Calculation of density of states near the Fermi level, elastic constant C11, band gap and elastic constant C33 for crystals of four elements

The table lists the density of states near the Fermi level, elastic constant C11, band gap and elastic constant C33 of 11 crystals of four elements, as calculated with PBE in the unnamed code.

```
crystal     structure  DOS within 0.2 eV of the Fermi level (states/eV per atom)  C11 (GPa)  band gap (eV)  C33 (GPa)
In3BAs2P2         R3m                                                       0.04       90.4            0.0        140
CuAuSnBi         P3m1                                                       0.43       93.0            0.0        119
NaSc2CuTe4     P4/mmm                                                       0.28      102.2            0.0        114
CaMgTi2P4      P4/mmm                                                       0.33      193.0            0.0        208
BaNb2PbO6      P4/mmm                                                       0.30      255.3            0.0        299
HfCoNiSi2       I-4m2                                                       0.59      263.9            0.0        301
Ba2MoGeO6      P4/mmm                                                       0.24      264.3            0.0        137
TiNbInC         P-6m2                                                       0.37      270.1            0.0        252
BaSrNb2O6      P4/mmm                                                       0.26      276.7            0.0        319
KLaNb2O6       P4/mmm                                                       0.30      333.6            0.0        378
ZrHfNbN3         P3m1                                                       0.37      462.1            0.0        426
```

Of all entries, ZrHfNbN3 has the highest elastic constant C11, at 462.1 GPa, while In3BAs2P2 has the lowest, at 90.4 GPa. A tendency is seen for the elastic constant C11 to rise with the elastic constant C33: a higher elastic constant C33 mostly goes with a higher elastic constant C11.

This tendency is not followed by In3BAs2P2 and NaSc2CuTe4. Although In3BAs2P2 has the higher elastic constant C33 (140 GPa, compared with 114 GPa for NaSc2CuTe4), its elastic constant C11 of 90.4 GPa is lower than the 102.2 GPa of NaSc2CuTe4. Among the crystals, 5 contain niobium. Their mean elastic constant C11 is 319.6 GPa, against 167.8 GPa for the remainder.